**Point defects in crystals that contain chlorine, change in volume per atom and distance to the site's neighbours from calculation**

We report calculated change in volume per atom and distance to the site's neighbours for 7 point defects in crystals that contain chlorine. Calculations used PET-MAD-S 1.6+D3(BJ) in UPET 0.3.1.

| crystal | crystal structure | defect | change in volume (%) | mean distance to neighbours (Å) |
|---|---|---|---|---|
| NaAgBrCl | R3m | 25% Pb | 5.002 | 2.96 |
| Cs2InAgCl6 | Fm-3m | Si-doped, cell of 40 atoms | −1.449 | 2.25 |
| WMoP2Cl2 | P3m1 | Te-doped, cell of 24 atoms | 1.327 | 2.71 |
| AgCl | rock salt | 12.5% Hg | 2.922 | 2.90 |
| ZrPCl | P3m1 | S-doped, +0.8% biaxial strain in the (0001) plane, cell of 27 atoms | −0.976 | 2.58 |
| CuBiSCl2 | Cmcm | 25% Zn | 2.861 | 2.34 |
| HfNCl | R-3m | O-doped, +1.6% biaxial strain in the (0001) plane, cell of 24 atoms | −0.254 | 2.18 |

The distance to the site's neighbours of NaAgBrCl with 25% Pb, 2.96 Å, is the maximum of the set. The minimum, 2.18 Å, belongs to O-doped HfNCl. In most cases the change in volume per atom is larger where the distance to the site's neighbours is larger. For Si-doped Cs2InAgCl6 and O-doped HfNCl the trend does not hold: Si-doped Cs2InAgCl6 has the larger distance to the site's neighbours (2.25 Å, 2.18 Å for O-doped HfNCl), and its change in volume per atom of −1.449 % is smaller than the −0.254 % of O-doped HfNCl.